# Mean nearest-neighbour distance and energy above the bulk of sheets that contain molybdenum

The mean nearest-neighbour distance and energy above the bulk given here for 12 sheets that contain molybdenum are calculated values (r2SCAN+rVV10, the unnamed code).

| crystal | form | mean nearest-neighbour distance (Å) | energy above the bulk (J/m²) |
|---|---|---|---|
| MoS2 | single layer | 2.403 | 0.357 |
| WMoTe4 | 3 layers | 2.720 | 0.343 |
| TiPdMoS6 | 2 layers | 2.379 | 0.451 |
| MoO3 | single layer | 1.754 | 0.405 |
| ZnMoO4 | 2 layers | 1.829 | 0.437 |
| V2MoO8 | single layer | 1.708 | 0.487 |
| CoMoTeO6 | single layer | 1.846 | 0.549 |
| MoSeS | 2 layers | 2.441 | 0.364 |
| CrW2MoO12 | single layer | 1.727 | 0.417 |
| WMoO6 | single layer | 1.767 | 0.427 |
| Mo2Te3S | 3 layers | 2.563 | 0.384 |
| MoSe2 | 2 layers | 2.527 | 0.379 |

Of the crystals in the table, WMoTe4 has the largest mean nearest-neighbour distance (2.720 Å) and V2MoO8 the smallest mean nearest-neighbour distance (1.708 Å). Crystals with a larger mean nearest-neighbour distance tend to have a lower energy above the bulk, although not without exception.

One deviation concerns TiPdMoS6 and MoO3: with 2.379 Å against 1.754 Å, TiPdMoS6 has the larger mean nearest-neighbour distance, yet its energy above the bulk, 0.451 J/m², is higher than the 0.405 J/m² of MoO3. CoMoTeO6 and CrW2MoO12 also depart from the trend. CoMoTeO6 has the larger mean nearest-neighbour distance (1.846 Å against 1.727 Å) but the higher energy above the bulk (0.549 J/m² against 0.417 J/m²). For MoS2 and TiPdMoS6, the mean nearest-neighbour distance differs only slightly (2.403 Å against 2.379 Å), whereas the energy above the bulk differs considerably (0.357 J/m² against 0.451 J/m²).